**Computed band gaps for crystals of space group C2/m that contain gallium**

For 8 crystals of space group C2/m that contain gallium, the band gaps were calculated with LDA using VASP, and the results are given in the following table. Before these calculations, the structures had been relaxed using r2SCAN. The mean atomic mass given in the table was not a result of the calculations but followed from the chemical formula.

| crystal | band gap (eV) | mean atomic mass (u) |
|---|---|---|
| Li2GaInO4 | 2.886 | 33 |
| ScGaN2 | 1.053 | 36 |
| YGa4N5 | 1.499 | 44 |
| GaInCu2O4 | 0.572 | 47 |
| AlGa | 0.000 | 48 |
| GaInAg2O4 | 0.416 | 58 |
| GaInAu2O4 | 0.000 | 80 |
| GaIn5Sb6 | 0.000 | 115 |

Each step down the group in the series GaInCu2O4 0.572 eV, GaInAg2O4 0.416 eV, GaInAu2O4 0.000 eV brought a decrease in the band gap. A smaller band gap was usually found in the crystals whose mean atomic mass was higher. This tendency did not hold for YGa4N5 and ScGaN2. Although YGa4N5 had the higher mean atomic mass (44 u against 36 u), its band gap of 1.499 eV was larger than the 1.053 eV of ScGaN2.